Table of effective electron mass and band gap, crystals of space group Immm

Calculated effective electron mass and band gap for 10 crystals of space group Immm follow. Method: mBJ, program: VASP. All structures were relaxed with PBEsol before these calculations. Unlike the other columns, mean atomic mass is fixed by the formula.

| crystal | electron mass (mₑ) | mean atomic mass (u) | band gap (eV) |
|---|---|---|---|
| TiSi2SnO8 | 2.4 | 29.2 | 3.0 |
| LuTa2AlO8 | 1.2 | 57.7 | 3.7 |
| Sc2TaNbO8 | 1.1 | 41.0 | 3.2 |
| K2PtS2 | 0.9 | 67.5 | 2.0 |
| CsKAg2O2 | 0.6 | 70.0 | 2.6 |
| Si2SnCO8 | 0.4 | 26.2 | 3.8 |
| Si3SnO8 | 0.4 | 27.6 | 4.9 |
| HfSi2SnO8 | 0.4 | 40.1 | 4.0 |
| Si2GeSnO8 | 0.4 | 31.3 | 4.1 |
| SiGeSn6O16 | 0.3 | 44.5 | 2.7 |

As a rule, the band gap is smaller in crystals whose mean atomic mass is higher. The tendency does not hold for LuTa2AlO8 and TiSi2SnO8. Despite a higher mean atomic mass (57.7 u against 29.2 u), LuTa2AlO8 has a larger band gap, 3.7 eV against 3.0 eV. Mean band gap: 3.8 eV for the 6 crystals that contain silicon, 2.9 eV for the rest.